Using MACE 0.3.16 with MACE-MPA-0, we calculated the Debye temperature, mean nearest-neighbour distance, Poisson's ratio and shear modulus of 13 crystals that contain gold. The results are tabulated here.

```
crystal      structure  elastic Debye temperature (K)  mean nearest-neighbour distance (Å)  Poisson's ratio  shear modulus (GPa)
Co2Au3            R-3m                          218.6                               2.7001             0.38                   40
CoAuSi2         Pmn2_1                          306.4                               2.3537             0.37                   45
LaYAu2O4         P-6m2                          241.4                               2.1154             0.38                   28
In2Au2SnSb        Amm2                          114.5                               2.9084             0.43                    9
RbK2AuO         P4/mmm                          168.9                               2.8833             0.23                   10
AuRhBi4           I422                          103.9                               3.0397             0.43                   10
AgAuPdSn        Pmn2_1                          154.4                               2.9047             0.41                   17
In2Ni3Au2           Cm                          186.5                               2.5453             0.38                   23
Sc2AgAu        Heusler                          258.5                               2.9646             0.30                   36
In3Ni2Au          Cmmm                          249.3                               2.6900             0.31                   38
AuPdBi8           C222                           97.5                               2.9674             0.42                    9
Mn3CuAu2Sn2       Amm2                          201.5                               2.7828             0.36                   25
ScAu2BiO4        P-3m1                          228.0                               2.1052             0.38                   27
```

We find the lowest Debye temperature for AuPdBi8, 97.5 K, and the highest for CoAuSi2, 306.4 K. The data show a tendency for Debye temperature to be higher where shear modulus is higher. For Co2Au3 and LaYAu2O4, the trend is reversed: 40 GPa against 28 GPa in shear modulus, but 218.6 K against 241.4 K in Debye temperature, so the Debye temperature of Co2Au3 is lower. The 3 crystals that contain bismuth have a mean Debye temperature of 143.1 K, the others 210.0 K.